## Mean nearest-neighbour distance and band gap of crystals that contain tin

The table below holds 11 crystals that contain tin. Its columns give the mean nearest-neighbour distance and band gap. The values come from calculations with HSE06 in VASP. The mean atomic mass follows from the formula, not from the calculations.

```
crystal,mean nearest-neighbour distance (Å),mean atomic mass (u),band gap (eV)
Ti3SnO8 (Immm),1.955,32.5,3.42
SnSiO4 (Pmma),1.701,35.1,4.34
CaSnO3 (R-3),2.101,41.4,4.86
ZrSnO4 (Pmmm),2.076,45.7,3.73
Cu2ZnSnS4 (I-42m),2.339,54.9,1.32
BaSnO3 (R-3),2.170,60.8,4.47
Ca3SnSe4 (Pm-3m),2.984,69.4,0.38
SiGe2Sn (Pmm2),2.492,73.0,0.17
CdSnP2 (I-42d),2.532,73.3,1.21
ZnCuAgSnSe4 (I-4),2.501,83.9,0.90
SnPbTeSe (Pm),2.909,133.1,0.75
```

Ca3SnSe4 has the largest mean nearest-neighbour distance here, 2.984 Å. SnSiO4 has the smallest, 1.701 Å. The mean nearest-neighbour distance and the mean atomic mass tend to go together. A larger mean nearest-neighbour distance mostly comes with a higher mean atomic mass. Ca3SnSe4 and ZnCuAgSnSe4 do not fit the tendency. Ca3SnSe4 has a larger mean nearest-neighbour distance (2.984 Å, against 2.501 Å for ZnCuAgSnSe4). Its mean atomic mass is lower all the same (69.4 u, against 83.9 u).